**Films that contain lithium: ionisation energy and band gap**

Computed with LAK (VASP 6.6.1): ionisation energy and band gap for 8 films that contain lithium. Relaxation was done separately, with r2SCAN.

| crystal | crystal structure | film | ionisation energy (eV) | band gap (eV) |
|---|---|---|---|---|
| LiCl(110) | rock salt | 3.6 Å | 7.5 | 5.900 |
| LiBO2(010) | P2_1/c | 10.9 Å | 6.8 | 5.899 |
| Li2GeO3(100) | Cmc2_1 | 4.8 Å | 6.4 | 4.472 |
| LiC(100) | Immm | 7.3 Å | 6.3 | 4.028 |
| Li2CN2(100) | I4/mmm | 7.3 Å | 5.1 | 3.830 |
| Li2S(11-20) | P6_3/mmc | 5.8 Å | 5.3 | 3.357 |
| Li2GePbS4(100) | I-42m | 16.2 Å | 6.6 | 2.343 |
| Li4HN(001) | I4_1/a | 9.8 Å | 2.5 | 0.960 |

The ionisation energy and the band gap tend to move together: higher ionisation energy, larger band gap. An exception: Li2GePbS4(100) has a higher ionisation energy than LiC(100) (6.6 eV, 6.3 eV), and still its band gap is smaller (2.343 eV, 4.028 eV).